### Crystals that contain zinc: effective hole mass, volume per atom and effective electron mass

I ran PBEsol calculations in the unnamed plane-wave code on 9 crystals that contain zinc to get their effective hole mass, volume per atom and effective electron mass. The table gives the results.

```
crystal	structure	hole mass (mₑ)	volume per atom (Å³)	electron mass (mₑ)
Zn5Cd2Se7	R3m	0.279	23.922	0.079
MgZn5Te6	Pmm2	0.212	28.766	0.097
Zn4Cd8Te4SeS7	P1	0.265	25.851	0.098
MgZn2CdS4	P3m1	0.510	21.353	0.174
Mg2Zn3CdO6	P3m1	1.093	10.096	0.237
Mg2ZnCdO4	Pmm2	1.272	10.444	0.240
SrZnSO	Cmcm	0.597	17.121	0.246
CaZnSi2O6	C2/c	2.394	11.082	0.403
Sr2ZnH6	I4/mmm	0.250	11.216	0.413
```

Of all entries, MgZn5Te6 comes out with the largest volume per atom (28.766 Å³), while Mg2Zn3CdO6 has the smallest (10.096 Å³). Where the volume per atom is larger, the effective hole mass tends to be smaller, with some exceptions.

Zn5Cd2Se7 does not fit this: its volume per atom is larger than that of Sr2ZnH6 (23.922 Å³ against 11.216 Å³), yet its effective hole mass is larger (0.279 mₑ against 0.250 mₑ). I note that CaZnSi2O6 and Sr2ZnH6 share nearly the same volume per atom (11.082 Å³, 11.216 Å³) but differ clearly in effective hole mass (2.394 mₑ, 0.250 mₑ). Mean volume per atom: 12.186 Å³ over the 4 crystals that contain oxygen, 22.222 Å³ over the rest.

I cannot tell from these calculations whether every one of these crystals can be made. Some are known only on paper.